VASP 6.6.1 calculations with PBE give the formation energy, net spin moment per atom outside the frozen 4f shells and lattice parameter a of the 7 crystals of space group Im-3m listed here. Mean atomic masses are taken from the formulas rather than computed.

```
crystal      formation energy (eV/atom)  net moment per atom, without frozen 4f (μB)  a (Å)  mean atomic mass (u)
Er4Al6FeSi6                      -0.448                                        0.000   8.35                 62.08
Dy3Ni6Si2                        -0.663                                        0.000   8.75                 81.44
Er3Co6Si2                        -0.488                                        0.359   8.67                 82.87
Ho3Zn2Fe6                        -0.093                                        1.047   8.95                 87.33
Dy4Fe6RhGe6                      -0.478                                        0.440   8.21                 89.63
Pr3Cd2Co6                         0.064                                        0.445   9.33                 91.01
Tb4CoRu6Ge6                      -0.553                                        0.000   8.37                102.17
```

For Dy4Fe6RhGe6 and Pr3Cd2Co6, the net spin moments per atom outside the frozen 4f shells are close (0.440 μB, 0.445 μB), the formation energies distinctly apart (-0.478 eV/atom, 0.064 eV/atom). Crystals with a larger net spin moment per atom outside the frozen 4f shells mostly have a higher formation energy as well. Compared with Er4Al6FeSi6, Er3Co6Si2 has a larger net spin moment per atom outside the frozen 4f shells, 0.359 μB against 0.000 μB, but a lower formation energy, -0.488 eV/atom against -0.448 eV/atom. The 3 crystals that contain silicon have a mean net spin moment per atom outside the frozen 4f shells of 0.120 μB, against 0.483 μB for the rest.